### Calculated band gap and electron affinity of films that contain magnesium

Calculations with r2SCAN in VASP 6.6.1 provided the band gap and electron affinity of the 9 films that contain magnesium in the table. Prior to these calculations, the crystal structures were relaxed with PBEsol.

| crystal | crystal structure | film | band gap (eV) | electron affinity (eV) |
|---|---|---|---|---|
| MgTe(10-10) | wurtzite | 15.8 Å | 3.07 | 3.07 |
| MgZnHg3Te5(100) | Imm2 | 9.1 Å | 1.32 | 3.98 |
| MgCd3Te2S2(11-20) | R3m | 4.3 Å | 2.67 | 3.33 |
| MgSe(11-20) | wurtzite | 8.4 Å | 3.53 | 3.14 |
| MgF2(110) | rutile | 13.1 Å | 6.85 | 2.54 |
| MgS2(11-20) | R-3m | 5.9 Å | 1.47 | 3.53 |
| MgCdSe2(110) | I-42d | 10.6 Å | 2.48 | 3.80 |
| MgGeAs2(110) | I-42d | 10.6 Å | 1.11 | 4.33 |
| Mg3P2(11-20) | P-3m1 | 6.2 Å | 1.12 | 3.65 |

A larger band gap is mostly accompanied by a smaller electron affinity in this table. Compared with Mg3P2(11-20), MgZnHg3Te5(100) has a larger band gap (1.32 eV against 1.12 eV) and nevertheless a larger electron affinity (3.98 eV against 3.65 eV). MgGeAs2(110) has the largest electron affinity of all entries, 4.33 eV, while MgF2(110) has the smallest electron affinity, 2.54 eV.